## Calculated distance to the site's neighbours and maximum gap near the Fermi level for point defects in crystals that contain selenium

The distance to the site's neighbours and maximum gap near the Fermi level below were calculated for 13 point defects in crystals that contain selenium with r2SCAN+D3(BJ), using VASP 6.6.1.

```
crystal      crystal structure                      defect  mean distance to neighbours (Å)  max. gap near the Fermi level (eV)
Se                      P3_221                     11.1% P                           2.2490                                0.59
Mo4SeS7                   P3m1                    4.76% As                           2.5259                                0.45
WSeS                     P-3m1   P-doped, cell of 24 atoms                           2.4154                                0.81
ZrHfSe2S2                P-3m1  Cl-doped, cell of 24 atoms                           2.6491                                0.87
In8Se7S                     Pm                    6.25% Cd                           2.6686                                0.65
Sb6Te8Se                    Cm                    4.17% As                           2.9636                                0.32
GaSe                     P-6m2                    6.25% Ir                           2.3725                                0.89
Sb4Se3S3                    Pm                    8.33% As                           2.7035                                0.93
W2SeS3                    Pmm2  Cr-doped, cell of 24 atoms                           2.3401                                0.57
Sb4Te5Se                   R3m   P-doped, cell of 40 atoms                           2.6692                                0.31
SnSeS                   P6_3mc                    12.5% Cl                           2.7618                                0.85
Bi3SbTe3Se3                 Cm  Pb-doped, cell of 30 atoms                           3.1305                                0.43
Ga8Te3Se5                 P3m1                    6.67% Sb                           2.5945                                0.50
```

Across these crystals, distance to the site's neighbours and maximum gap near the Fermi level do not follow each other in any clear way.